**Computed band gap and mean nearest-neighbour distance for crystals of 5 elements**

The 11 crystals of 5 elements in the table below were treated with PBEsol in Quantum ESPRESSO, and their calculated band gap and mean nearest-neighbour distance are listed.

```
crystal        structure  band gap (eV)  mean nearest-neighbour distance (Å)
ZnCdCu4Ge2Te8         C2          0.000                               2.5730
Ti2Al2NiCu2Pt      P-4m2          0.000                               2.5714
TiTaNbVSe8           P-1          0.000                               2.5046
Rb2Ti2Cu2PN3        Fmm2          0.585                               2.1910
BaNaTiBiO6         F-43m          0.695                               2.1472
NaSr6LiIr2O12        R32          0.000                               2.1472
SrZrVPbO6          F-43m          0.000                               2.1079
Y2ScAlIn4N8         P3m1          0.835                               2.1067
Zr2HfTiS2O6           C2          1.325                               2.0192
TiZnCdSnO6            R3          2.345                               1.9805
LiNbAlBiO6            Pm          2.814                               1.9277
```

Broadly speaking, the band gap and the mean nearest-neighbour distance move in opposite directions: where the former is larger, the latter is usually smaller. The comparison of Rb2Ti2Cu2PN3 with SrZrVPbO6 runs counter to this trend. Although Rb2Ti2Cu2PN3 has the larger band gap of the two (0.585 eV against 0.000 eV), its mean nearest-neighbour distance is larger (2.1910 Å against 2.1079 Å). The mean band gap is 1.197 eV for the 6 crystals that contain oxygen and 0.284 eV for those that do not.

It is well established that PBEsol tends to underestimate band gaps relative to measurement. Not all of the crystals listed need be obtainable in practice. Calculations such as these do not address that question, and some of the structures exist only on paper.